This table summarises the band gap and surface energy of 8 films that contain oxygen. Each value comes from a PBE calculation run in SIESTA.

| crystal | crystal structure | film | band gap (eV) | surface energy (J/m²) |
|---|---|---|---|---|
| LaAlO3(11-20) | R-3c | 10.8 Å | 3.8 | 1.4 |
| LaLuO3(11-20) | P3m1 | 7.5 Å | 3.1 | 1.1 |
| LaYO3(11-20) | P3m1 | 5.7 Å | 3.0 | 1.2 |
| ZrTiO4(001) | P2/c | 5.1 Å | 3.0 | 1.0 |
| ZnBeO2(110) | I-42d | 4.6 Å | 2.8 | 1.5 |
| ScInCdO4(11-20) | R3m | 7.0 Å | 1.4 | 1.0 |
| HfWO4(100) | Pmn2_1 | 6.1 Å | 0.3 | 1.0 |
| VO2(100) | P4_2/mnm | 4.5 Å | 0.0 | 0.7 |

The band gap and the surface energy broadly move together: crystals with a larger band gap mostly show a higher surface energy. Compare LaLuO3(11-20) with ZnBeO2(110): the former has the larger band gap, at 3.1 eV against 2.8 eV, but its surface energy of 1.1 J/m² is lower than the 1.5 J/m² of ZnBeO2(110).